This entry collects mean nearest-neighbour distance, work function and density of states near the Fermi level for 8 films that contain barium. The values come from revPBE calculations carried out in SIESTA.

| crystal | film | mean nearest-neighbour distance (Å) | work function (eV) | DOS within 0.2 eV of the Fermi level (states/eV per atom) |
|---|---|---|---|---|
| BaSr2La3(11-20) | 12 Å, Ba at the surface | 3.79 | 0.878 | 1.942 |
| Ba3SrLa(100) | 11 Å, La at the surface | 3.99 | 1.195 | 1.526 |
| CsBa3Sr(100) | 11 Å, Cs at the surface | 4.20 | 0.523 | 1.097 |
| Ba4Sr(100) | 11 Å, Ba at the surface | 4.13 | 0.564 | 0.860 |
| Ba3SrCa(100) | 11 Å, Ca at the surface | 4.04 | 1.072 | 0.834 |
| BaIrPbO4(001) | 13 Å, Pb at the surface | 2.22 | 3.286 | 0.600 |
| BaSrIrO4(001) | 13 Å, Sr at the surface | 2.23 | 1.991 | 0.554 |
| Ba2IrO4(001) | 13 Å, Ba at the surface | 2.25 | 1.149 | 0.527 |

In terms of mean nearest-neighbour distance, CsBa3Sr(100) comes top with 4.20 Å and BaIrPbO4(001) bottom with 2.22 Å. As a rule, though not always, a larger mean nearest-neighbour distance comes with a smaller work function. Ba3SrLa(100) does not follow this pattern: its mean nearest-neighbour distance is larger than that of BaSr2La3(11-20) (3.99 Å against 3.79 Å), yet its work function is larger (1.195 eV against 0.878 eV). Although the mean nearest-neighbour distance is nearly equal for BaIrPbO4(001) and Ba2IrO4(001) (2.22 Å against 2.25 Å), their work function differs markedly: 3.286 eV against 1.149 eV.